# Elastic constant C13, maximum zone-centre phonon frequency without LO shift, elastic constant C44 and elastic constant C12 for crystals that contain aluminium, as calculated

The table below lists the elastic constant C13, maximum zone-centre phonon frequency without LO shift, elastic constant C44 and elastic constant C12 of 11 crystals that contain aluminium, all calculated with PET-OMat-S in UPET.

| crystal | structure | C13 (GPa) | max. phonon at Γ, no LO shift (cm⁻¹) | C44 (GPa) | C12 (GPa) |
|---|---|---|---|---|---|
| YAl7N8 | P4/mmm | 136 | 862 | 213 | 20 |
| Al4InN5 | R-3m | 59 | 780 | 145 | 141 |
| HfTi3AlN3 | P-3m1 | 117 | 561 | 132 | 96 |
| Al3Fe4 | I4/mmm | 105 | 368 | 112 | 93 |
| TaAl3 | I4/mmm | 70 | 348 | 94 | 106 |
| Al4Pt3Rh | R3 | 135 | 344 | 75 | 133 |
| YAl8Ni4 | I4/mmm | 50 | 396 | 66 | 61 |
| Al5InP6 | P3m1 | 38 | 462 | 36 | 53 |
| AlCu2Ru | R-3m | 88 | 335 | 33 | 126 |
| Zr10Al7 | P-31m | 60 | 296 | 24 | 140 |
| Na2Al2SiAs | P4mm | 21 | 327 | 17 | 27 |

The maximum zone-centre phonon frequency without LO shift ranges from 296 cm⁻¹ for Zr10Al7 up to 862 cm⁻¹ for YAl7N8. In most of the table, the maximum zone-centre phonon frequency without LO shift grows with the elastic constant C44, so that a higher elastic constant C44 tends to come with a higher maximum zone-centre phonon frequency without LO shift. One exception: TaAl3 has a higher elastic constant C44 than Al5InP6 (94 GPa against 36 GPa), while its maximum zone-centre phonon frequency without LO shift is lower (348 cm⁻¹ against 462 cm⁻¹). If we take the 3 crystals that contain nitrogen, their maximum zone-centre phonon frequency without LO shift averages 734 cm⁻¹. For the rest of the table the average is 360 cm⁻¹.